These 8 films that contain magnesium are listed with their band gap, mean nearest-neighbour distance, surface energy and work function, which we calculated with PBE in the unnamed plane-wave code.

| crystal | crystal structure | film | band gap (eV) | mean nearest-neighbour distance (Å) | surface energy (J/m²) | work function (eV) |
|---|---|---|---|---|---|---|
| MgCdO2(10-10) | R-3m | 4.5 Å | 0.000 | 2.02 | 1.33 | 4.670 |
| MgIn5(10-10) | P-62m | 20.2 Å | 0.000 | 3.23 | 0.35 | 3.879 |
| Li2Mg(100) | Cmcm | 9.8 Å | 0.000 | 2.86 | 0.59 | 3.501 |
| MgZnO2(100) | Cmmm | 7.9 Å | 0.000 | 1.91 | 2.67 | 5.906 |
| La6MgIn(010) | Cm | 5.6 Å | 0.000 | 3.40 | 0.79 | 2.865 |
| Mg2ZnAg(110) | Heusler | 14.1 Å | 0.000 | 2.86 | 0.74 | 3.975 |
| MgTiTlAg(110) | F-43m | 12.0 Å | 0.000 | 2.86 | 0.79 | 4.111 |
| Mg2ZnCdO4(010) | Amm2 | 4.0 Å | 0.000 | 1.94 | 2.82 | 4.777 |

The mean nearest-neighbour distance spans from MgZnO2(100), at 1.91 Å, to La6MgIn(010), at 3.40 Å. On the whole, the crystals with a larger mean nearest-neighbour distance are the ones with a smaller work function. Take MgIn5(10-10) and Li2Mg(100): the mean nearest-neighbour distance is larger for MgIn5(10-10) (3.23 Å against 2.86 Å), but the work function is larger (3.879 eV against 3.501 eV).